### Calculated maximum gap near the Fermi level and defect formation energy of point defects in crystals that contain aluminium

Below are the maximum gap near the Fermi level and defect formation energy of 12 point defects in crystals that contain aluminium. These were computed, not measured. We used PBE as run in Quantum ESPRESSO.

```
crystal       crystal structure                                                                                      defect  max. gap near the Fermi level (eV)  defect formation energy (eV)
AlInO3                      R32                                                                Al vacancy, cell of 39 atoms                                 2.3                         11.23
AlP                 zinc blende                                                          Al-on-P antisite, cell of 54 atoms                                 0.2                          5.52
NbAlO4                     Cmmm  O vacancy (next to 1 Al and 2 Nb), +2% biaxial strain in the (001) plane, cell of 23 atoms                                 1.2                          4.26
AlGaIn3N5                   R3m                                                   N vacancy (site 3 of 5), cell of 29 atoms                                 0.5                          3.64
AlGa2P3                    P3m1                                                   P vacancy (site 4 of 6), cell of 35 atoms                                 0.6                          3.32
CsAlBr4                    Pnma                                                  Br vacancy (site 2 of 3), cell of 23 atoms                                 2.1                          3.17
Al2AsP                    P-4m2                                                         As-on-Al antisite, cell of 32 atoms                                 0.5                          2.40
AlGaSbP                    Pmm2                                                                Sb vacancy, cell of 31 atoms                                 0.3                          2.07
Al5GaN6                      Cm                                                            O interstitial, cell of 37 atoms                                 3.3                          1.55
K4Na2Al2As3P                 Cm                                                                Na vacancy, cell of 23 atoms                                 1.1                          1.34
LiAlW2O8                     P2                                                           Al interstitial, cell of 25 atoms                                 1.8                         −0.79
InAlN2                     P3m1                                           Al-on-In antisite (site 2 of 4), cell of 48 atoms                                 0.5                         −3.32
```

Of all the crystals, the O interstitial in Al5GaN6 reached the largest maximum gap near the Fermi level: 3.3 eV. The Al-on-P antisite in AlP had the smallest maximum gap near the Fermi level: 0.2 eV. Defect formation energy and maximum gap near the Fermi level showed no clear relation in this table. The 5 crystals that contain phosphorus had a mean maximum gap near the Fermi level of 0.5 eV. The others averaged 1.7 eV. We treated neutral defects only. The energies refer to exchange of atoms with the pure elements.